### Values of density of states near the Fermi level and work function across films with (100) faces

The table below holds the density of states near the Fermi level and work function of 9 films with (100) faces, obtained from HSE06 calculations performed in the unnamed code. The structures used here were obtained from an earlier relaxation with r2SCAN.

```
crystal	crystal structure	film	DOS within 0.2 eV of the Fermi level (states/eV per atom)	work function (eV)
BaPt4Si4(100)	I4/m	8.4 Å	0.29	4.11
V2In(100)	I4/mmm	7.9 Å	0.62	3.44
Hf2TaSi2(100)	P4/mbm	6.8 Å	0.54	3.91
Hf2Si(100)	I4/mcm	13.0 Å	0.40	2.75
TaPd8(100)	I4/mmm	16.5 Å	0.45	4.66
Sc2AlSi2(100)	P4/mbm	16.4 Å	0.33	3.58
Zr2WSi2(100)	P4/mbm	6.7 Å	0.68	3.88
NbW8(100)	I4/mmm	4.8 Å	1.02	3.86
Ta8Pt(100)	I4/mmm	9.6 Å	0.79	3.79
```

NbW8(100) has the highest density of states near the Fermi level in the table at 1.02 states/eV per atom, while BaPt4Si4(100) has the lowest at 0.29 states/eV per atom. No consistent trend connects the density of states near the Fermi level with the work function here. Averaged over the 5 crystals that contain silicon, the density of states near the Fermi level is 0.45 states/eV per atom. The remaining crystals average 0.72 states/eV per atom.